## Calculated values of electron affinity and band gap for films that contain aluminium

Calculated electron affinity and band gap of 12 films that contain aluminium are collected in the table. All values were obtained with HSE06 in VASP. The calculations start from structures previously relaxed with PBEsol.

```
crystal           crystal structure                     film  electron affinity (eV)  band gap (eV)
GaAlN2(11-20)                  P3m1                    9.4 Å                     3.0           3.61
Al2SbAs(11-20)                  R3m                   12.6 Å                     4.1           1.28
ScZnAlO4(11-20)                 R3m                    8.0 Å                     2.2           4.77
AlN(110)                zinc blende                    4.6 Å                     3.2           2.80
AlGaSbP(11-20)                 P3m1                   12.3 Å                     3.7           1.39
Al3SbAs2(100)                  Imm2                   10.3 Å                     4.3           1.27
Al6Sb3As2P(010)                  Cm                   18.7 Å                     4.2           1.06
Ba9Al2GaN9(0001)                  –   8 Å, Al at the surface                     1.9           1.41
AlGa2BAs4(11-20)               P3m1                    9.6 Å                     3.9           1.54
Al2O3(0001)                    R-3c                   13.0 Å                     1.4           6.47
Al5Sb3As2(11-20)                  –  11 Å, As at the surface                     3.8           1.85
Al2TeC(11-20)                   R3m                    3.6 Å                     3.3           2.25
```

- Crystals with a larger electron affinity tend to have a smaller band gap.
- Compared with Ba9Al2GaN9(0001), AlN(110) has a larger electron affinity (3.2 eV against 1.9 eV) but a larger band gap (2.80 eV against 1.41 eV), contrary to the trend.
- The electron affinity spans from 1.4 eV for Al2O3(0001) to 4.3 eV for Al3SbAs2(100).
- Crystals that contain arsenic, 5 in number, have a mean electron affinity of 4.1 eV, whereas the others have one of 2.7 eV.